# Calculated values of electron affinity, ionisation energy, surface energy and band gap for films with (10-10) faces

Listed below are the electron affinity, ionisation energy, surface energy and band gap of 6 films with (10-10) faces, as calculated with r2SCAN in GPAW.

```
crystal      crystal structure    film  electron affinity (eV)  ionisation energy (eV)  surface energy (J/m²)  band gap (eV)
MgO(10-10)            wurtzite   8.6 Å                   2.148                    5.67                    1.5          3.526
ZnSe(10-10)             P6_3mc   3.5 Å                   3.344                    6.00                    0.3          2.657
ZnS(10-10)            wurtzite  13.1 Å                   3.432                    6.22                    0.5          2.787
MgTe(10-10)             P6_422  10.3 Å                   3.481                    5.87                    0.4          2.389
ZnTe(10-10)             P6_3mc  11.1 Å                   3.601                    5.36                    0.4          1.760
BP(10-10)             wurtzite  16.5 Å                   4.433                    5.04                    1.6          0.611
```

In most cases, the ionisation energy is higher where the band gap is larger. Counter to the trend, MgO(10-10) shows an ionisation energy of 5.67 eV, which is lower than the 6.00 eV found for ZnSe(10-10), even though MgO(10-10) has the larger band gap (3.526 eV against 2.657 eV). Values of the ionisation energy range from 5.04 eV for BP(10-10) to 6.22 eV for ZnS(10-10).